Calculated outward shift of the neighbours, defect formation energy and maximum shift of a host atom, tungsten vacancies in crystals that contain sulfur

The outward shift of the neighbours, defect formation energy and maximum shift of a host atom given here for 10 tungsten vacancies in crystals that contain sulfur came from MACE-MPA-0+D3(BJ) calculations run in MACE.

<table>
<tr><th>crystal</th><th>crystal structure</th><th>defect</th><th>mean outward shift of neighbours (Å)</th><th>defect formation energy (eV)</th><th>max. shift of a host atom (Å)</th></tr>
<tr><td>WMoTe2S2</td><td>P-6m2</td><td>W vacancy, −0.75% biaxial strain in the (0001) plane, cell of 23 atoms</td><td>-0.02</td><td>3.919</td><td>0.122</td></tr>
<tr><td>W2Se3S</td><td>P3m1</td><td>W vacancy (next to 3 S and 3 Se), cell of 23 atoms</td><td>-0.09</td><td>3.597</td><td>0.126</td></tr>
<tr><td>WMoS4</td><td>R3m</td><td>W vacancy, cell of 23 atoms</td><td>-0.08</td><td>4.803</td><td>0.086</td></tr>
<tr><td>WS2</td><td>P6_3/mmc</td><td>W vacancy, +2.4% biaxial strain in the (0001) plane, cell of 23 atoms</td><td>-0.04</td><td>4.654</td><td>0.102</td></tr>
<tr><td>W3MoS8</td><td>Pmm2</td><td>W vacancy (site 2 of 3), cell of 23 atoms</td><td>-0.08</td><td>4.784</td><td>0.105</td></tr>
<tr><td>WMoSe2S2</td><td>P-6m2</td><td>W vacancy, cell of 23 atoms</td><td>-0.06</td><td>4.482</td><td>0.101</td></tr>
<tr><td>WSeS</td><td>P-6m2</td><td>W vacancy (next to 6 Se), cell of 23 atoms</td><td>-0.11</td><td>3.265</td><td>0.143</td></tr>
<tr><td>W4SeS7</td><td>P3m1</td><td>W vacancy (site 1 of 4), cell of 47 atoms</td><td>-0.08</td><td>4.605</td><td>0.124</td></tr>
<tr><td>W4Se3S5</td><td>Cm</td><td>W vacancy (site 1 of 4), cell of 23 atoms</td><td>-0.09</td><td>4.043</td><td>0.156</td></tr>
<tr><td>W2SeS3</td><td>P-6m2</td><td>W vacancy (site 2 of 3), cell of 35 atoms</td><td>-0.11</td><td>3.717</td><td>0.150</td></tr>
</table>

At the two ends of the range of defect formation energy stood the W vacancy in WMoS4 with 4.803 eV and the W vacancy in WSeS with 3.265 eV. A larger maximum shift of a host atom tended to go with a lower defect formation energy in this table. An example that did not follow was the W vacancy in W4Se3S5 against the W vacancy in W2Se3S. The maximum shift of a host atom was 0.156 Å for the W vacancy in W4Se3S5 and 0.126 Å for the W vacancy in W2Se3S, yet the defect formation energy of the W vacancy in W4Se3S5 (4.043 eV) was higher than that of the W vacancy in W2Se3S (3.597 eV). Likewise, the W vacancy in W3MoS8 had a larger maximum shift of a host atom than the W vacancy in WMoSe2S2, 0.105 Å compared with 0.101 Å. Its defect formation energy, at 4.784 eV, was nevertheless higher than the 4.482 eV recorded for the W vacancy in WMoSe2S2. The 6 crystals that contain selenium had a mean defect formation energy of 3.952 eV, the others one of 4.540 eV. The W vacancy in W2Se3S and the W vacancy in W4SeS7 showed that a similar maximum shift of a host atom (0.126 Å against 0.124 Å) need not mean a similar defect formation energy: they had 3.597 eV and 4.605 eV. The defects were neutral, and their energies are for atoms exchanged with the pure elements.